This entry records the mean nearest-neighbour distance, density and effective electron mass of 9 crystals that contain lutetium. The values came from PBE calculations run in CP2K. Unlike the other columns, the mean atomic mass followed directly from the formula.

```
crystal,structure,mean atomic mass (u),mean nearest-neighbour distance (Å),density (g/cm³),electron mass (mₑ)
LuScAlGaO6,Cm,41.3,1.94,5.94,0.4
LuScAl2O6,P-3m1,37.0,1.93,5.54,0.4
LaLuV2O8,I-4m2,45.3,1.84,5.24,1.2
LuScB2O6,R-3,33.8,1.55,5.13,1.9
LuYGaN3,Imm2,62.6,2.27,8.03,0.3
LuGaO3,R32,58.5,2.08,8.04,0.3
LuAlGa2O6,R3,43.7,1.96,6.87,0.3
LuInO3,R32,67.6,2.18,8.15,0.3
LuYO3,P6_3/mmc,62.4,2.22,6.85,0.4
```

A higher density tended to go with a smaller effective electron mass in this table. The density was highest for LuInO3 (8.15 g/cm³) and lowest for LuScB2O6 (5.13 g/cm³). The 3 crystals that contain scandium had a mean density of 5.54 g/cm³. The others had a mean of 7.20 g/cm³.